Table of band gaps for crystals that contain sulfur

For 11 crystals that contain sulfur I give here the band gaps. The values come from my own calculations with revPBE, run in Quantum ESPRESSO. Before these calculations I relaxed the crystal structures with a different method, PBEsol. The column of mean atomic mass needs no calculation, since the formula fixes it.

```
crystal	mean atomic mass (u)	band gap (eV)
Hg4TeS3 (I-42m)	128.27	0.00
FeNi4CuS8 (F-43m)	43.62	0.00
Ta2S5 (Pmmn)	74.60	0.77
Pb2TeS (R-3m)	143.51	0.58
ZrS2 (Pbcn)	51.78	0.65
Hg2TeS (R-3m)	140.21	0.00
YAlS3 (Imma)	42.41	1.30
Mg2Zn2SeS3 (P3m1)	44.32	2.14
BaTiSO2 (P4/mmm)	49.85	0.67
SiGeSn2S8 (Cmm2)	49.55	0.00
BaHfSO2 (P4/mmm)	75.98	2.18
```

Averaged over the 3 crystals that contain tellurium, the band gap comes to 0.19 eV, against 0.96 eV for the rest. I find no clear connection between band gap and mean atomic mass among these crystals.